Table of band gap, density of states near the Fermi level and volume per atom for crystals that contain barium

Listed are 9 crystals that contain barium and their band gap, density of states near the Fermi level and volume per atom. The calculations used PBE and were carried out in VASP.

| crystal | structure | band gap (eV) | DOS within 0.2 eV of the Fermi level (states/eV per atom) | volume per atom (Å³) |
|---|---|---|---|---|
| BaCaV2O6 | P4/mmm | 0.0 | 0.335 | 11.7 |
| BaZrNbSnO6 | P4mm | 0.0 | 0.296 | 14.4 |
| Ba2ZrTaO6 | P4/mmm | 0.0 | 0.200 | 14.6 |
| Ba2Ir2N3F3 | Fmm2 | 0.0 | 0.389 | 19.9 |
| BaPd2SbP | P4mm | 0.0 | 0.361 | 23.8 |
| BaHfGeCl | R3m | 0.0 | 0.624 | 27.5 |
| BaSrMg2 | Cm | 0.0 | 0.889 | 39.0 |
| Ba2Bi | I4/mmm | 0.0 | 0.612 | 46.5 |
| Ba6MgSc | P-6m2 | 0.0 | 1.999 | 49.7 |

The volume per atom ranges from 11.7 Å³ for BaCaV2O6 to 49.7 Å³ for Ba6MgSc. There is a broad trend in the table. A larger volume per atom tends to go with a higher density of states near the Fermi level, though not in every case.

Ba2ZrTaO6 and BaCaV2O6 go against this. Although Ba2ZrTaO6 has the larger volume per atom of the two (14.6 Å³ and 11.7 Å³), its density of states near the Fermi level of 0.200 states/eV per atom is lower than the 0.335 states/eV per atom of BaCaV2O6. Splitting the table helps here. The 3 crystals that contain oxygen have a mean volume per atom of 13.6 Å³, the others one of 34.4 Å³.